**Crystals of three elements: calculated isotopically pure lattice thermal conductivity at 300 K, bulk modulus and Young's modulus**

Listed below are the calculated isotopically pure lattice thermal conductivity at 300 K, bulk modulus and Young's modulus of 12 crystals of three elements. All values come from PET-MAD-S 1.6 calculations carried out in UPET.

| crystal | lattice thermal conductivity at 300 K, single isotopes (W/(m K)) | bulk modulus (GPa) | Young's modulus (GPa) |
|---|---|---|---|
| Sr2AsBr (R-3m) | 1 | 30.2 | 49 |
| PtSnSe4 (Imma) | 7 | 40.0 | 59 |
| AlInBi2 (R3m) | 10 | 40.6 | 54 |
| Ca3PCl3 (Pm-3m) | 4 | 41.4 | 71 |
| Al2SbP (P3m1) | 32 | 62.9 | 85 |
| BeHgS2 (P3m1) | 4 | 68.2 | 77 |
| AlInP2 (R3m) | 37 | 71.4 | 93 |
| Sc2InN3 (Immm) | 15 | 194.5 | 314 |
| HfGe5N8 (R-3m) | 12 | 226.9 | 371 |
| Al4GaN5 (R-3m) | 18 | 242.3 | 450 |
| GaAlN2 (R-3m) | 12 | 254.6 | 424 |
| Si3Ge3N8 (R-3m) | 50 | 280.2 | 515 |

Crystals with a higher isotopically pure lattice thermal conductivity at 300 K tend to have a higher Young's modulus as well. One exception concerns Al2SbP and GaAlN2. The isotopically pure lattice thermal conductivity at 300 K is higher for Al2SbP (32 W/(m K)) than for GaAlN2 (12 W/(m K)), while the Young's modulus of Al2SbP, at 85 GPa, is lower than that of GaAlN2, at 424 GPa.